### Computed maximum gap near the Fermi level, distance to the site's neighbours and change in volume per atom for point defects in crystals that contain titanium

The table lists the maximum gap near the Fermi level, distance to the site's neighbours and change in volume per atom of 17 point defects in crystals that contain titanium, calculated with PBE in Quantum ESPRESSO.

| crystal | crystal structure | defect | max. gap near the Fermi level (eV) | mean distance to neighbours (Å) | change in volume (%) |
|---|---|---|---|---|---|
| ZrTiO4 | Pmc2_1 | N-doped, cell of 24 atoms | 1.5 | 2.04 | 1.250 |
| Zr2TiGeO8 | Pmmm | 16.7% La | 1.7 | 2.33 | 3.142 |
| ZrTi3O8 | C222 | Hf-doped, cell of 36 atoms | 2.5 | 2.08 | 1.881 |
| SrTiO3 | cubic perovskite | 25% Bi | 0.5 | 2.15 | 8.725 |
| HfTi3O8 | P-4m2 | 8.33% Nb | 2.2 | 1.99 | 0.864 |
| TiSnPb2O6 | I4mm | 8.33% F | 1.3 | 2.24 | 3.854 |
| Ti2Pt2SiGe | P-4m2 | P-doped, cell of 24 atoms | 0.9 | 2.56 | −0.667 |
| HfTi2GeO8 | P2/m | N-doped, cell of 24 atoms | 0.6 | 2.02 | 0.771 |
| BaSrTi2O6 | Amm2 | 16.7% P | 1.0 | 2.56 | 18.986 |
| BaTiO3 | R3m | K-doped, −1% biaxial strain in the (0001) plane, cell of 35 atoms | 2.6 | 2.88 | −0.439 |
| HfTiGe2O8 | Cmmm | Ta-doped, cell of 24 atoms | 1.5 | 2.00 | 3.218 |
| Sr2ZrTiO6 | I4/m | Sc-doped, cell of 40 atoms | 2.7 | 2.09 | 1.788 |
| PbTiO3 | P4mm | 25% Al | 2.5 | 1.81 | 0.283 |
| HfTiSi2O8 | I-4m2 | N-doped, cell of 36 atoms | 1.2 | 1.73 | 0.564 |
| K2TiF6 | P-3m1 | Tl-doped, cell of 27 atoms | 4.1 | 3.02 | 2.298 |
| SrCaTi2O6 | I-42m | Pb-doped, cell of 40 atoms | 2.1 | 2.79 | 0.347 |
| TiO2 | I4_1/amd | 12.5% N, +2.4% biaxial strain in the (001) plane | 0.5 | 2.02 | 0.733 |

No clear trend connects maximum gap near the Fermi level with distance to the site's neighbours in this set.